## Computed density of states near the Fermi level, outward shift of the neighbours and maximum shift of a host atom of tungsten vacancies

This page collects 9 tungsten vacancies together with their density of states near the Fermi level, outward shift of the neighbours and maximum shift of a host atom, which we calculated with PBEsol using VASP.

```
crystal	crystal structure	defect	DOS within 0.4 eV of the Fermi level (states/eV per atom)	mean outward shift of neighbours (Å)	max. shift of a host atom (Å)
HfW2	cubic Laves	W vacancy, cell of 23 atoms	0.7	-0.1	0.10
WMoC	P3m1	W vacancy, cell of 26 atoms	0.4	-0.1	0.06
TiNbW2Si4	Pmm2	W vacancy (next to 6 Si, 4 Ti and 2 W), cell of 31 atoms	0.5	0.0	0.11
W2B	I4/mcm	W vacancy, cell of 23 atoms	0.5	0.0	0.11
Al8CuPtW2	P4/mmm	W vacancy (next to 8 Al and 2 Pt), cell of 23 atoms	0.4	0.0	0.10
WMoSi2Ge2	P4mm	W vacancy, cell of 23 atoms	0.2	0.0	0.07
WSi2	Immm	W vacancy, −0.5% biaxial strain in the (100) plane, cell of 26 atoms	0.2	0.0	0.05
TaW2C3	P-6m2	W vacancy, cell of 23 atoms	0.4	0.1	0.13
WO2	Cmcm	W vacancy, cell of 23 atoms	0.8	0.3	0.32
```

- Looking at the maximum shift of a host atom, the values span from 0.05 Å for the W vacancy in WSi2 to 0.32 Å for the W vacancy in WO2.
- Crystals with a larger maximum shift of a host atom mostly have a higher density of states near the Fermi level as well, although the trend is not strict.
- One exception to this is the W vacancy in TaW2C3, which has a larger maximum shift of a host atom than the W vacancy in HfW2 (0.13 Å against 0.10 Å), yet its density of states near the Fermi level of 0.4 states/eV per atom is lower than the 0.7 states/eV per atom of the W vacancy in HfW2.